### Selenium vacancies: density of states near the Fermi level and outward shift of the neighbours

For 14 selenium vacancies I computed the density of states near the Fermi level and outward shift of the neighbours with PBE+D3(BJ) in the unnamed plane-wave code, and the results are collected in the table below.

| crystal | crystal structure | defect | DOS within 0.4 eV of the Fermi level (states/eV per atom) | mean outward shift of neighbours (Å) |
|---|---|---|---|---|
| Zr3TiSe7S | P3m1 | Se vacancy (site 1 of 7), cell of 35 atoms | 0.32 | 0.253 |
| TaWSe2S2 | P3m1 | Se vacancy (next to 3 W), cell of 23 atoms | 0.41 | -0.057 |
| Hf2TeSe2S | Pm | Se vacancy (site 1 of 2), cell of 23 atoms | 0.32 | 0.339 |
| Cu2TeSe | Pmm2 | Se vacancy, cell of 31 atoms | 0.45 | 0.119 |
| GeSeS | P-3m1 | Se vacancy, cell of 53 atoms | 0.20 | 0.228 |
| Hf3TeSe4S | P3m1 | Se vacancy (site 2 of 4), cell of 35 atoms | 0.29 | 0.043 |
| TiPtSe4 | P-3m1 | Se vacancy (site 1 of 4), cell of 35 atoms | 0.38 | 0.329 |
| Hf4TiSe8S2 | P3m1 | Se vacancy (site 3 of 8), cell of 44 atoms | 0.26 | 0.275 |
| Pt2Se3S | P-3m1 | Se vacancy (site 2 of 3), cell of 35 atoms | 0.26 | -0.032 |
| TiSe2 | CdI2 type | Se vacancy, cell of 26 atoms | 0.41 | 0.284 |
| Hf2Te2SeS | Cm | Se vacancy (site 1 of 2), cell of 23 atoms | 0.36 | -0.007 |
| TiTaSe4 | P-6m2 | Se vacancy (next to 3 Ta), cell of 23 atoms | 0.45 | 0.225 |
| Pt3Se4S2 | P-3m1 | Se vacancy (site 2 of 2), cell of 35 atoms | 0.26 | -0.024 |
| ZrHfTe2Se2 | P3m1 | Se vacancy (next to 3 Zr), cell of 23 atoms | 0.38 | 0.061 |

Looking at the outward shift of the neighbours, the extremes are the Se vacancy in Hf2TeSe2S at 0.339 Å and the Se vacancy in TaWSe2S2 at -0.057 Å. Sorting by outward shift of the neighbours tells little about the density of states near the Fermi level here, as the two do not appear to be related. Splitting the table, the 5 crystals that contain titanium come to a mean outward shift of the neighbours of 0.273 Å, and the others to 0.074 Å.